The table below lists the minimum direct gaps of 6 crystals that contain niobium, as calculated with RPBE in GPAW 26.7.0. The calculations start from structures that had already been relaxed at the r2SCAN level. Unlike the other columns, the mean atomic mass is obtained from the formula alone and not from the calculations.

| crystal | structure | mean atomic mass (u) | minimum direct gap (eV) |
|---|---|---|---|
| Ba3SrNb2O9 | P6_3/mmc | 55.3 | 3.495 |
| Ba4Nb2O9 | P-3m1 | 58.6 | 3.123 |
| Nb2Pb4O9 | P-3m1 | 77.2 | 2.604 |
| NbCu3Se3S | R3m | 69.1 | 1.878 |
| BaNb2Al2Pb3O12 | I4mm | 59.5 | 1.119 |
| BaSr3Nb2Al2O12 | I4mm | 41.6 | 0.521 |

For this set of crystals, knowing the mean atomic mass gives little indication of the minimum direct gap. The largest minimum direct gap in the table belongs to Ba3SrNb2O9 (3.495 eV), the smallest to BaSr3Nb2Al2O12 (0.521 eV).

Calculations of this kind do not establish whether all of these crystals can be made, and some of them exist only on paper.